### Table of energy above the bulk, layer spacing and mean nearest-neighbour distance for sheets that contain antimony

Below are 11 sheets that contain antimony. For each, the energy above the bulk, layer spacing and mean nearest-neighbour distance were calculated. The calculations used PET-OMAD-S+D3(BJ) in UPET 0.3.1.

| crystal | form | energy above the bulk (J/m²) | layer spacing (Å) | mean nearest-neighbour distance (Å) |
|---|---|---|---|---|
| BiSbSe3 | 3 layers | 0.68 | 9.262 | 2.83 |
| BiSb3Te6 | 2 layers | 0.79 | 9.802 | 2.99 |
| Bi2Sb2Te2SeS3 | 2 layers | 0.63 | 9.259 | 2.76 |
| Bi3SbTe3Se3 | 2 layers | 0.69 | 9.725 | 2.89 |
| YBi2SbS6 | 2 layers | 0.53 | 8.874 | 2.65 |
| BiSb5Te9 | 2 layers | 0.80 | 9.793 | 2.99 |
| BiSbTeSe2 | 3 layers | 0.71 | 9.367 | 2.87 |
| Sb2Te2S | 2 layers | 0.81 | 9.479 | 2.87 |
| BiSb3Te3Se3 | 2 layers | 0.72 | 9.515 | 2.85 |
| SbAsTe2Se | 3 layers | 0.77 | 9.393 | 2.85 |
| BiSbS3 | 3 layers | 0.57 | 8.899 | 2.71 |

In most pairs of crystals, the one with the larger layer spacing also has the larger mean nearest-neighbour distance. BiSb3Te3Se3 and BiSbTeSe2 break the tendency. With 9.515 Å, the layer spacing of BiSb3Te3Se3 is larger than the 9.367 Å of BiSbTeSe2. Its mean nearest-neighbour distance, 2.85 Å, is smaller than the 2.87 Å of BiSbTeSe2.